## Table of electron affinity, ionisation energy and minimum direct gap for films with (010) faces

I calculated the electron affinity, ionisation energy and minimum direct gap of 17 films with (010) faces with PBE+D3, using SIESTA, and collected the results in the following table. All crystals had first been relaxed with PBEsol, and these structures were then used for the calculations.

| crystal | crystal structure | film | electron affinity (eV) | ionisation energy (eV) | minimum direct gap (eV) |
|---|---|---|---|---|---|
| Rb2S(010) | Pnma | 7.6 Å | 0.56 | 2.175 | 1.6 |
| Mg4CdO5(010) | Immm | 6.5 Å | 2.48 | 4.789 | 2.3 |
| LaBO3(010) | Pnma | 7.6 Å | 2.48 | 6.136 | 3.7 |
| Na2Ag3Cl5(010) | C2/m | 3.9 Å | 2.49 | 5.469 | 3.1 |
| SbPO4(010) | P2_1/m | 7.3 Å | 3.00 | 6.860 | 4.2 |
| MgGeN2(010) | Pna2_1 | 13.3 Å | 3.01 | 5.298 | 2.3 |
| MgZn3SeS3(010) | Cm | 7.8 Å | 3.21 | 6.214 | 3.0 |
| MgZn2Cd2Te5(010) | Imm2 | 8.9 Å | 3.29 | 5.240 | 2.0 |
| Li2ZnGeO4(010) | C2/m | 7.3 Å | 3.41 | 5.769 | 2.4 |
| AlIn2SbAs2(010) | Imm2 | 8.6 Å | 3.79 | 4.560 | 0.9 |
| Al2Ga3As5(010) | Cm | 8.1 Å | 3.93 | 5.021 | 1.4 |
| Al2GaInSb4(010) | Cm | 11.0 Å | 3.96 | 4.533 | 0.8 |
| Ga2InSb2P(010) | Imm2 | 4.3 Å | 4.03 | 4.348 | 0.3 |
| Ga5InP6(010) | Cm | 17.5 Å | 4.19 | 5.216 | 1.5 |
| GaIn2As2P(010) | Imm2 | 6.2 Å | 4.58 | 4.744 | 0.8 |
| SiO2(010) | Cc | 13.1 Å | 4.96 | 6.479 | 1.5 |
| Si2GeN4(010) | P2_1/m | 4.4 Å | 5.14 | 5.817 | 0.7 |

When the crystals were compared, those with a larger electron affinity mostly had a smaller minimum direct gap. MgZn3SeS3(010) and Rb2S(010) went against this. With 3.21 eV, MgZn3SeS3(010) had a larger electron affinity than Rb2S(010), which had 0.56 eV. Even so, the minimum direct gap of MgZn3SeS3(010), 3.0 eV, was larger than that of Rb2S(010), 1.6 eV. SiO2(010) and Al2GaInSb4(010) likewise went against the tendency. In our results SiO2(010) showed the larger electron affinity (4.96 eV versus 3.96 eV) together with a larger minimum direct gap (1.5 eV versus 0.8 eV). Splitting the table into the 5 crystals that contain gallium and the rest gave a mean electron affinity of 4.14 eV for the first group and 3.15 eV for the second.